Calculations with PBEsol in the unnamed code gave Debye temperature and longitudinal speed of sound for 13 crystals of space group R3. The table collects the results. Unlike the other columns, the mean atomic mass follows directly from the formula.

| crystal | elastic Debye temperature (K) | mean atomic mass (u) | longitudinal speed of sound (km/s) |
|---|---|---|---|
| Lu3YO6 | 398 | 71.0 | 5.39 |
| Mg2TiGeSe6 | 238 | 64.3 | 4.28 |
| Co3IrSi4 | 515 | 60.2 | 6.63 |
| LuY3O6 | 446 | 53.8 | 6.13 |
| ScGaIn2O6 | 508 | 44.0 | 6.64 |
| Al3Co4Si | 575 | 43.1 | 7.14 |
| Al2GaInS6 | 416 | 43.1 | 6.21 |
| Zn2GeSnO6 | 411 | 41.8 | 5.93 |
| Li4TaNb2BiO12 | 531 | 39.8 | 6.01 |
| LaAl2GaO6 | 605 | 35.9 | 7.34 |
| BaScAlB2O7 | 360 | 28.6 | 6.10 |
| Sc3AlO6 | 724 | 25.8 | 8.89 |
| Mg2TiSiO6 | 800 | 22.1 | 9.08 |

Where the longitudinal speed of sound is higher, the Debye temperature is usually higher too. One exception is Al2GaInS6. Its longitudinal speed of sound of 6.21 km/s exceeds the 6.01 km/s of Li4TaNb2BiO12. Its Debye temperature, 416 K, is nevertheless lower than the 531 K of Li4TaNb2BiO12. BaScAlB2O7 and Zn2GeSnO6 form another exception. BaScAlB2O7 has the higher longitudinal speed of sound of the two, at 6.10 km/s against 5.93 km/s. Its Debye temperature, however, is lower than that of Zn2GeSnO6, at 360 K against 411 K.